### Crystals of the Cu3Au type: mean nearest-neighbour distance, Young's modulus, product of resistivity and mean free path and Debye temperature

Calculations with PBEsol in VASP 6.6.1 gave the mean nearest-neighbour distance, Young's modulus, product of resistivity and mean free path and Debye temperature of 9 crystals of the Cu3Au type. The table below shows the results.

```
crystal  mean nearest-neighbour distance (Å)  Young's modulus (GPa)  resistivity × mean free path (×10⁻¹⁶ Ω m²)  elastic Debye temperature (K)
Ni3Ge                                 2.4932                 256.77                                       25.48                          484.3
NiRu3                                 2.6174                 424.34                                        4.45                          532.9
TaRh3                                 2.7197                 431.19                                        9.74                          473.1
HfRh3                                 2.7497                 324.36                                        7.02                          410.6
Al3Cu                                 2.7543                 104.60                                        6.06                          423.9
HfIr3                                 2.7725                 433.62                                        7.75                          384.5
LiAu3                                 2.8167                  97.49                                       13.19                          201.0
LiAg3                                 2.8238                  80.99                                        9.16                          248.8
AlIn3                                 3.2164                  17.08                                        6.35                          112.5
```

Crystals with a larger mean nearest-neighbour distance mostly have a lower Debye temperature. NiRu3 goes against this tendency when set beside Ni3Ge. Its mean nearest-neighbour distance is larger (2.6174 Å against 2.4932 Å). Its Debye temperature is higher (532.9 K against 484.3 K). Of the crystals in the table, NiRu3 has the highest Debye temperature, at 532.9 K. AlIn3 has the lowest, at 112.5 K.